# Calculated Young's modulus, volume per atom and Poisson's ratio for crystals of space group P6_3/mmc

Calculations with PET-OMAD-S in UPET give the Young's modulus, volume per atom and Poisson's ratio of the 14 crystals of space group P6_3/mmc shown in the table.

| crystal | Young's modulus (GPa) | volume per atom (Å³) | Poisson's ratio |
|---|---|---|---|
| BaNa2 | 4.42 | 43.675 | 0.389 |
| Mg2Ag | 25.98 | 20.183 | 0.398 |
| KAuTe | 39.54 | 30.757 | 0.281 |
| BaNbS3 | 44.38 | 22.587 | 0.356 |
| KCuP | 47.74 | 22.042 | 0.325 |
| InGeB | 55.44 | 18.629 | 0.355 |
| BaLiP | 67.71 | 24.788 | 0.209 |
| LaInGe | 69.47 | 25.907 | 0.303 |
| ScInS2 | 77.15 | 21.441 | 0.257 |
| LaSiGe | 79.74 | 22.001 | 0.318 |
| Cu | 142.78 | 11.327 | 0.344 |
| HfAlPd2 | 149.47 | 16.543 | 0.336 |
| LaRu3SiGe | 195.44 | 16.757 | 0.309 |
| TaBeSi | 296.40 | 12.679 | 0.210 |

A higher Young's modulus mostly goes with a smaller volume per atom in this table. The trend does not hold for every pair. LaInGe has the higher Young's modulus (69.47 GPa against 25.98 GPa), yet its volume per atom is larger than that of Mg2Ag (25.907 Å³ against 20.183 Å³).